# Maximum shift of a host atom and outward shift of the neighbours of point defects in crystals that contain zirconium

The table lists the maximum shift of a host atom and outward shift of the neighbours of 9 point defects in crystals that contain zirconium, calculated with r2SCAN in GPAW.

```json
[
  {"crystal": "Zr3HfO8", "crystal structure": "Pmm2", "defect": "O vacancy (site 3 of 6), cell of 23 atoms", "max. shift of a host atom (Å)": 0.09, "mean outward shift of neighbours (Å)": -0.1},
  {"crystal": "ZrW2", "crystal structure": "cubic Laves", "defect": "Zr vacancy, cell of 23 atoms", "max. shift of a host atom (Å)": 0.02, "mean outward shift of neighbours (Å)": 0.0},
  {"crystal": "ZrB2", "crystal structure": "P6/mmm", "defect": "Zr vacancy, cell of 23 atoms", "max. shift of a host atom (Å)": 0.02, "mean outward shift of neighbours (Å)": 0.0},
  {"crystal": "ZrTiPt2Sn2", "crystal structure": "R3m", "defect": "Pt-on-Zr antisite, cell of 24 atoms", "max. shift of a host atom (Å)": 0.05, "mean outward shift of neighbours (Å)": 0.0},
  {"crystal": "ZrCoBi", "crystal structure": "half-Heusler", "defect": "Bi vacancy, cell of 23 atoms", "max. shift of a host atom (Å)": 0.05, "mean outward shift of neighbours (Å)": 0.1},
  {"crystal": "Zr2Ga", "crystal structure": "I4/mcm", "defect": "Zr-on-Ga antisite, cell of 24 atoms", "max. shift of a host atom (Å)": 0.06, "mean outward shift of neighbours (Å)": 0.1},
  {"crystal": "ZrV2", "crystal structure": "cubic Laves", "defect": "Zr vacancy, cell of 23 atoms", "max. shift of a host atom (Å)": 0.21, "mean outward shift of neighbours (Å)": 0.1},
  {"crystal": "Zr2HfTiO8", "crystal structure": "I-42m", "defect": "Zr vacancy, cell of 23 atoms", "max. shift of a host atom (Å)": 0.33, "mean outward shift of neighbours (Å)": 0.2},
  {"crystal": "ZrSiC2", "crystal structure": "R3m", "defect": "Si vacancy, cell of 27 atoms", "max. shift of a host atom (Å)": 0.53, "mean outward shift of neighbours (Å)": 0.4}
]
```

On the whole, the outward shift of the neighbours is larger where the maximum shift of a host atom is larger. The O vacancy in Zr3HfO8 goes against this tendency. Its maximum shift of a host atom is larger than that of the Bi vacancy in ZrCoBi (0.09 Å against 0.05 Å), yet its outward shift of the neighbours, −0.1 Å, is smaller than the 0.1 Å of the Bi vacancy in ZrCoBi.